A computational survey of elastic constant C33, Fermi velocity, Young's modulus and density of states near the Fermi level in crystals of three elements

This table lists 6 crystals of three elements together with their elastic constant C33, Fermi velocity, Young's modulus and density of states near the Fermi level, each computed with rVV10 as implemented in the unnamed code.

| crystal | structure | C33 (GPa) | mean Fermi velocity (×10⁵ m/s) | Young's modulus (GPa) | DOS within 0.2 eV of the Fermi level (states/eV per atom) |
|---|---|---|---|---|---|
| CoCuSe2 | P-4m2 | 39.4 | 2.52 | 38.8 | 1.087 |
| ReSeS | R3m | 56.2 | 2.58 | 47.2 | 0.926 |
| SnBiBr | P3m1 | 57.9 | 7.95 | 12.3 | 0.423 |
| CdSnS2 | P4/mmm | 121.7 | 6.84 | 75.1 | 0.180 |
| YInP2 | P4/mmm | 132.9 | 5.16 | 97.0 | 0.397 |
| TiInP2 | P4/mmm | 146.8 | 4.66 | 123.6 | 0.584 |

A higher elastic constant C33 is, for the most part, accompanied by a higher Young's modulus. SnBiBr and CoCuSe2 run counter to this tendency. The elastic constant C33 of SnBiBr (57.9 GPa) exceeds that of CoCuSe2 (39.4 GPa), whereas the Young's modulus of SnBiBr (12.3 GPa) is lower than that of CoCuSe2 (38.8 GPa).